Shear modulus and effective electron mass in crystals of space group I-42m

The shear modulus and effective electron mass of 11 crystals of space group I-42m follow. They were calculated with GPAW, using r2SCAN.

```
crystal	shear modulus (GPa)	electron mass (mₑ)
Na2CdSiS4	8.7	0.280
Cu2HgI4	8.8	0.246
NaMg2AlSe4	14.0	0.225
CdAg2SiS4	16.7	0.211
Mg2AlAgSe4	17.7	0.193
Mg2AlCuTe4	18.1	0.179
Mg2AlCuSe4	21.9	0.185
Zn2AlAgS4	28.5	0.217
In2CdSnP4	33.3	0.072
Ga2CdGeAs4	38.8	0.031
Ga2CdSiAs4	41.0	0.059
```

The highest shear modulus belongs to Ga2CdSiAs4, at 41.0 GPa. The lowest shear modulus belongs to Na2CdSiS4, at 8.7 GPa. As a rule, the shear modulus is lower where the effective electron mass is larger. The rule is not strict. An exception: Zn2AlAgS4 has a larger effective electron mass than Mg2AlAgSe4 (0.217 mₑ against 0.193 mₑ). Its shear modulus is higher all the same (28.5 GPa against 17.7 GPa).